We calculated the Poisson's ratio and elastic constant C11 of 6 crystals that contain oxygen with MACE-MPA-0 in MACE 0.3.16. The results are collected in the table below.

<table>
<tr><th>crystal</th><th>Poisson's ratio</th><th>C11 (GPa)</th></tr>
<tr><td>KSrNbPO6 (F-43m)</td><td>0.2740</td><td>265.37</td></tr>
<tr><td>Sc6Ga2O (Fm-3m)</td><td>0.2467</td><td>123.77</td></tr>
<tr><td>Sr3HfTi2O9 (P-3m1)</td><td>0.2491</td><td>303.20</td></tr>
<tr><td>YAgO2 (P-6m2)</td><td>0.4167</td><td>110.94</td></tr>
<tr><td>LiTa2AgO6 (R3)</td><td>0.2584</td><td>208.71</td></tr>
<tr><td>BaZr2PbO6 (P4/mmm)</td><td>0.2885</td><td>288.69</td></tr>
</table>

In this table, the Poisson's ratio and the elastic constant C11 show no clear relation. For Sc6Ga2O and Sr3HfTi2O9, the Poisson's ratio is 0.2467 and 0.2491, respectively, which is nearly the same. The elastic constant C11 is 123.77 GPa and 303.20 GPa, which is clearly different.